# Table of band gap and volume per atom for crystals that contain oxygen

This table gives calculated values of the band gap and volume per atom for 11 crystals that contain oxygen, obtained with r2SCAN+D4 in the unnamed plane-wave code. Unlike the calculated properties, the mean atomic mass requires nothing beyond the formula.

| crystal | structure | mean atomic mass (u) | band gap (eV) | volume per atom (Å³) |
|---|---|---|---|---|
| LiAlO2 | R-3m | 16.48 | 7.57 | 7.9 |
| Li3Al2GaO6 | C2/m | 20.04 | 6.24 | 8.2 |
| AlGa3O6 | R3 | 33.21 | 4.29 | 9.3 |
| Ca2ZnO3 | P-3m1 | 32.26 | 3.81 | 12.2 |
| MgZnO2 | R-3m | 30.42 | 3.44 | 9.4 |
| CaBeO4 | P2_1/c | 18.85 | 2.84 | 9.3 |
| NaAl3Ag2O6 | C2/m | 34.64 | 1.96 | 10.1 |
| ZnIn2O4 | spinel | 51.29 | 1.96 | 12.6 |
| Ba2Sr2P2O | I4/mmm | 75.41 | 0.92 | 28.3 |
| LiAgBi2O6 | R3 | 62.88 | 0.00 | 13.5 |
| InAg3O2 | Cmme | 78.40 | 0.00 | 18.0 |

No crystal in the table exceeds the volume per atom of Ba2Sr2P2O, which is 28.3 Å³, and none falls below that of LiAlO2, which is 7.9 Å³. Crystals with a higher mean atomic mass tend to have a larger volume per atom.

AlGa3O6 and MgZnO2 run against this tendency. Although the mean atomic mass of AlGa3O6 is higher, 33.21 u as against 30.42 u, its volume per atom (9.3 Å³) is smaller than that of MgZnO2 (9.4 Å³). The mean volume per atom is 8.9 Å³ for the 4 crystals that contain aluminium and 14.8 Å³ for all others.